Table of density, mean nearest-neighbour distance and maximum atomic spin moment for crystals of space group Cmmm

The 16 crystals of space group Cmmm in the table come with their density, mean nearest-neighbour distance and maximum atomic spin moment. These are PBE results from VASP. Note on the mass column: these values come from the formulas, not from the calculations.

\begin{tabular}{lrrrr}
\hline
crystal & density (g/cm³) & mean nearest-neighbour distance (Å) & max. spin moment of an atom (μB) & mean atomic mass (u) \\
\hline
PtIrO4 & 11.207 & 1.9909 & 0.000 & 75 \\
Al3CoNi2 & 5.957 & 2.4843 & 0.256 & 43 \\
Al6CoIr5 & 12.177 & 2.5629 & 0.657 & 98 \\
HfCrN & 10.817 & 2.0499 & 0.786 & 81 \\
TaMn & 13.293 & 2.5675 & 0.842 & 118 \\
HfV2MoS8 & 4.538 & 2.3563 & 0.896 & 53 \\
YTi2Al3O9 & 4.537 & 1.8953 & 0.948 & 27 \\
La2TiAl3O9 & 5.765 & 2.0048 & 0.966 & 37 \\
TiV3O8 & 4.473 & 1.9231 & 1.019 & 27 \\
Ni2CuO3 & 6.706 & 2.0705 & 1.494 & 38 \\
MnFe7 & 8.192 & 2.4416 & 2.228 & 56 \\
Fe7Co & 8.176 & 2.4501 & 2.497 & 56 \\
Li2CoCl4 & 2.617 & 2.4824 & 2.517 & 31 \\
Fe2Ni & 8.211 & 2.4940 & 2.567 & 57 \\
CrWO4 & 7.740 & 1.9571 & 2.672 & 50 \\
Mn2Hg2N & 9.680 & 2.3389 & 4.027 & 105 \\
\hline
\end{tabular}

- The table shows no clear link between density and maximum atomic spin moment.
- Mn2Hg2N has the largest maximum atomic spin moment here (4.027 μB). PtIrO4 has the smallest (0.000 μB).
- The 3 crystals that contain iron have a mean maximum atomic spin moment of 2.431 μB. The others average 1.314 μB.

Calculations like these do not show which crystals can be made. A few of the crystals listed exist only on paper.